**Calculated minimum direct gap and density of crystals of space group P-43m**

This table collects minimum direct gap and density for 13 crystals of space group P-43m, each calculated with HSE06 in the unnamed plane-wave code.

\begin{tabular}{lrr}
\hline
crystal & minimum direct gap (eV) & density (g/cm³) \\
\hline
Zr4PdPt3Ge4 & 1.29 & 9.65 \\
Ti4PdPt3Ge4 & 1.37 & 9.38 \\
ScB3N4 & 4.83 & 3.59 \\
VAg3Te4 & 1.48 & 5.36 \\
Na3VTe4 & 2.14 & 2.41 \\
In3BN4 & 1.40 & 6.90 \\
ZnHg3Te4 & 0.43 & 7.28 \\
ScGa3N4 & 3.71 & 5.31 \\
Hg3PbTe4 & 1.14 & 7.11 \\
ScAl3N4 & 4.89 & 3.33 \\
MgHg3Te4 & 0.71 & 6.75 \\
ScIn3N4 & 2.08 & 6.09 \\
Hf4PdPt3Ge4 & 1.19 & 12.25 \\
\hline
\end{tabular}

As a rule, the entries with a higher density are those with a smaller minimum direct gap. Compare Ti4PdPt3Ge4 with MgHg3Te4. Ti4PdPt3Ge4 has the higher density, 9.38 g/cm³ against 6.75 g/cm³, and still its minimum direct gap of 1.37 eV is larger than the 0.71 eV of MgHg3Te4. The mean density is 10.43 g/cm³ among the 3 crystals that contain germanium and 5.41 g/cm³ among the others. At the top of the range in density stands Hf4PdPt3Ge4 with 12.25 g/cm³. At the bottom stands Na3VTe4 with 2.41 g/cm³. Along the series Ti4PdPt3Ge4 9.38 g/cm³, Zr4PdPt3Ge4 9.65 g/cm³, Hf4PdPt3Ge4 12.25 g/cm³, where one element moves down its group, the density rises at each step.